### Table of formation energy, lattice parameter c and density for crystals of space group P3m1 that contain oxygen

We calculate the formation energy, lattice parameter c and density of 6 crystals of space group P3m1 that contain oxygen. We use PW91 and run the calculations in VASP. The table below shows the results.

```
crystal	formation energy (eV/atom)	c (Å)	density (g/cm³)
BaGeCO	-0.6086	6.589	5.47
BaSnCO	-0.6789	6.649	5.58
BaSiCO	-0.8562	6.427	4.94
BaTiCO	-1.2246	6.373	4.72
ZrHfSnO6	-2.8581	9.040	8.04
LaAlO3	-2.8696	6.339	5.17
```

ZrHfSnO6 has the largest lattice parameter c in the table, at 9.040 Å. LaAlO3 has the smallest, at 6.339 Å. The lattice parameter c and the density tend to rise together. A larger lattice parameter c usually goes with a higher density. An exception is BaSiCO against LaAlO3. Its lattice parameter c is larger (6.427 Å against 6.339 Å), yet its density is lower (4.94 g/cm³ against 5.17 g/cm³). The series BaSiCO 6.427 Å, BaGeCO 6.589 Å, BaSnCO 6.649 Å changes one element down a group. The lattice parameter c grows at every step.